## Crystals that contain zirconium and their elastic constant C44, longitudinal speed of sound and mean nearest-neighbour distance

The following table gives elastic constant C44, longitudinal speed of sound and mean nearest-neighbour distance for 6 crystals that contain zirconium. Each value is a calculated one. The method is PBEsol, and the program is VASP 6.6.1.

```
crystal         structure  C44 (GPa)  longitudinal speed of sound (km/s)  mean nearest-neighbour distance (Å)
Sc3ZrN4             Pm-3m      169.9                                 9.5                                2.245
Zr2SiN4            spinel      126.9                                 8.7                                1.932
Zr3Al3Cu2Pd         P-62m       98.6                                 6.0                                2.599
ZrPtSi       half-Heusler       78.5                                 5.3                                2.629
Zr3Pd5             P4/mmm       51.7                                 4.9                                2.774
ZrCdO3                R32       38.0                                 5.7                                2.121
```

In this table, the mean nearest-neighbour distance of Zr3Pd5 is the largest, at 2.774 Å. That of Zr2SiN4 is the smallest, at 1.932 Å. The longitudinal speed of sound tends to fall as the mean nearest-neighbour distance rises. When the mean nearest-neighbour distance is larger, the longitudinal speed of sound is mostly lower. An exception is Sc3ZrN4. Its mean nearest-neighbour distance of 2.245 Å is larger than the 1.932 Å of Zr2SiN4. Its longitudinal speed of sound of 9.5 km/s is higher than the 8.7 km/s of Zr2SiN4.